## Calculated Poisson's ratio and volume per atom of crystals that contain calcium

For 9 crystals that contain calcium, the table gives the Poisson's ratio and volume per atom as calculated with PBE+D3(BJ) in VASP.

| crystal | structure | Poisson's ratio | volume per atom (Å³) |
|---|---|---|---|
| CaMgH4O4 | C2/m | 0.242 | 9.3 |
| CaH2 | fluorite | 0.209 | 12.8 |
| CaMgHN | I4_1md | 0.180 | 13.0 |
| SrCaH4 | P4/nmm | 0.220 | 14.5 |
| SrCaH4 | P4/mmm | 0.218 | 14.5 |
| CaMg2Cl6 | C2/m | 0.265 | 23.8 |
| CaZnCl4 | P2/m | 0.287 | 24.3 |
| CaMgCl4 | P2/m | 0.268 | 24.8 |
| Ca2I3Br | P3m1 | 0.271 | 37.5 |

- The Poisson's ratio ranges from 0.180 for CaMgHN to 0.287 for CaZnCl4.
- In general, the volume per atom is larger for crystals whose Poisson's ratio is higher.
- Compared with CaMgHN, CaMgH4O4 has the higher Poisson's ratio (0.242 against 0.180), yet its volume per atom is smaller, at 9.3 Å³ against 13.0 Å³.
- With almost equal Poisson's ratio (0.268 vs. 0.271), CaMgCl4 and Ca2I3Br still differ clearly in volume per atom (24.8 Å³ vs. 37.5 Å³).